**Table of maximum atomic spin moment and gap between filled and empty levels for point defects in crystals that contain oxygen**

Below are 11 point defects in crystals that contain oxygen. Their maximum atomic spin moment and gap between filled and empty levels were computed at the SCAN+rVV10 level with VASP 6.6.1. All crystal structures had been optimized with r2SCAN before the calculations.

```
crystal    crystal structure                      defect  max. spin moment of an atom (μB)  gap between filled and empty levels (eV)
SiSn6O8                F-43m  Bi-doped, cell of 60 atoms                              0.02                                     0.000
HfO2                  P2_1/c                    12.5% Cd                              0.47                                     0.040
Y2Si2O7               P2_1/m  Bi-doped, cell of 44 atoms                              0.23                                     0.919
Ba2LaTaO6                R-3  Zr-doped, cell of 40 atoms                              0.13                                     0.000
CaTaAlO5                C2/c  Ge-doped, cell of 32 atoms                              0.20                                     0.000
WO3                   P4/nmm  Si-doped, cell of 32 atoms                              1.01                                     0.000
ZrO2                P4_2/nmc                    6.25% Ag                              0.31                                     0.517
LaAlO3                  R-3c  Cu-doped, cell of 70 atoms                              1.04                                     1.608
SnPb3O6                  R-3                    16.7% In                              0.11                                     0.000
ZnO              zinc blende  Co-doped, cell of 32 atoms                              2.61                                     0.137
SiO2                P4_12_12                      25% Fe                              3.23                                     0.935
```

Next we compare the maximum atomic spin moment with the gap between filled and empty levels. Crystals with a larger maximum atomic spin moment mostly have a larger gap between filled and empty levels as well. Si-doped WO3 and Bi-doped Y2Si2O7 run against this tendency. Although Si-doped WO3 has the larger maximum atomic spin moment (1.01 μB, compared with 0.23 μB for Bi-doped Y2Si2O7), its gap between filled and empty levels of 0.000 eV is smaller than the 0.919 eV of Bi-doped Y2Si2O7. Of all the crystals, SiO2 with 25% Fe has the largest maximum atomic spin moment, with 3.23 μB. At the other end stands Bi-doped SiSn6O8, with 0.02 μB.